The 19 crystals of two elements in the table below are compared by their minimum optical phonon frequency, shear modulus and density, which were computed with UPET 0.3.1 at the PET-MAD-S 1.6+D3(BJ) level.

```
crystal,structure,min. optical phonon at Γ (cm⁻¹),shear modulus (GPa),density (g/cm³)
BN,wurtzite,463.6,381.1,3.5
GaN,wurtzite,141.9,109.9,6.2
ZrO2,P4_2/nmc,84.6,77.5,6.1
HfO2,P4_2/nmc,63.2,70.1,10.6
ScN,P6_3/mmc,273.9,67.2,3.7
PdO2,CdI2 type,502.4,46.4,6.9
Sn3N4,P31c,65.5,46.0,5.8
MoS2,R3m,261.5,40.7,5.0
ZnO,wurtzite,90.1,40.0,5.8
MoSe2,R3m,159.9,33.8,6.8
AlSb,wurtzite,47.4,26.9,4.2
SbP5,Cm,77.9,21.7,3.6
AsP5,Cm,79.8,19.4,3.1
Sb2Te3,R-3m,51.9,18.0,6.3
InSe,P-6m2,18.4,15.5,5.5
InTe,P-6m2,18.0,14.1,5.7
HgS,P3_221,38.5,14.0,8.1
RbN3,P4/mmm,109.1,6.6,2.8
C5Br4,P2_1/c,16.8,3.8,3.3
```

Crystals with a higher minimum optical phonon frequency tend to have a higher shear modulus as well, although this is a general tendency and not a strict rule. An example that breaks the trend is RbN3, whose minimum optical phonon frequency of 109.1 cm⁻¹ is higher than the 47.4 cm⁻¹ of AlSb, but whose shear modulus of 6.6 GPa is lower than the 26.9 GPa of AlSb. Among the 5 crystals that contain nitrogen, the shear modulus averages 122.2 GPa, whereas the other crystals average 31.6 GPa. The two ends of the range of shear modulus are BN, with the highest shear modulus of 381.1 GPa, and C5Br4, with the lowest shear modulus of 3.8 GPa.